Table of mean nearest-neighbour distance and surface energy for films with (100) faces

We calculate the mean nearest-neighbour distance and surface energy of 11 films with (100) faces with PBEsol, using SIESTA 5.4.2, and collect the results in the table below.

| crystal | crystal structure | film | mean nearest-neighbour distance (Å) | surface energy (J/m²) |
|---|---|---|---|---|
| Cd2TeSe(100) | P4/nmm | 8.3 Å | 2.653 | 0.308 |
| CsCuO(100) | Cmcm | 11.8 Å | 2.179 | 0.292 |
| Mg5Te2S3(100) | I-4m2 | 8.6 Å | 2.529 | 0.518 |
| AuSn2Pb2(100) | Aea2 | 10.4 Å | 2.846 | 0.639 |
| NiPdGe2(100) | Pmn2_1 | 3.5 Å | 2.454 | 1.430 |
| ZrO2(100) | P4_2/mnm | 12.3 Å | 2.034 | 1.282 |
| NbMo(100) | P2/m | 9.3 Å | 2.619 | 3.173 |
| TiCu(100) | P4/nmm | 7.7 Å | 2.536 | 2.555 |
| SiO2(100) | rutile | 10.6 Å | 1.749 | 1.577 |
| TiSi(100) | Pnma | 9.7 Å | 2.448 | 2.704 |
| Ag3Sn(100) | Pmmn | 7.2 Å | 2.928 | 0.920 |

The surface energy is highest for NbMo(100), at 3.173 J/m², and lowest for CsCuO(100), at 0.292 J/m². In this table the mean nearest-neighbour distance does not follow the surface energy in any clear way.